On the mean nearest-neighbour distance and work function of films that contain tellurium

The table lists the mean nearest-neighbour distance and work function of 12 films that contain tellurium, calculated with PBE in the unnamed code.

| crystal | crystal structure | film | mean nearest-neighbour distance (Å) | work function (eV) |
|---|---|---|---|---|
| La2ScTaTe2(100) | – | 9 Å, Ta at the surface | 2.9183 | 3.0 |
| LaScTe(100) | – | 9 Å, Sc at the surface | 3.1307 | 3.1 |
| InCd2Te3(001) | – | 9 Å, Cd at the surface | 3.0440 | 4.4 |
| MnTe2(001) | – | 8 Å, Mn at the surface | 2.6388 | 4.9 |
| Ni3Te2(010) | P2_1/m | 5.7 Å | 2.4268 | 4.6 |
| La2ScNbTe2(100) | – | 9 Å, Nb at the surface | 2.9238 | 3.1 |
| B2Te5(100) | I4/m | 4.0 Å | 2.3864 | 5.2 |
| TaTeS(001) | F-43m | 5.3 Å | 2.5402 | 4.7 |
| Pt3Te4Se2(010) | Cm | 7.9 Å | 2.5592 | 4.8 |
| PtSn3Te8(10-10) | P-3m1 | 7.4 Å | 2.8460 | 4.8 |
| Cr2NiTe4(001) | C2/m | 11.9 Å | 2.6173 | 4.6 |
| ScSb3Te2Se(11-20) | R3m | 4.2 Å | 2.7336 | 4.5 |

- Of the crystals in the table, B2Te5(100) has the largest work function, 5.2 eV, and La2ScTaTe2(100) the smallest work function, 3.0 eV.
- As a tendency, the mean nearest-neighbour distance is smaller in those crystals whose work function is larger.
- Compare MnTe2(001) and Ni3Te2(010): the first has the larger work function, 4.9 eV against 4.6 eV, but its mean nearest-neighbour distance is larger, 2.6388 Å against 2.4268 Å.
- The 3 crystals that contain lanthanum have a mean work function of 3.1 eV, the others one of 4.7 eV.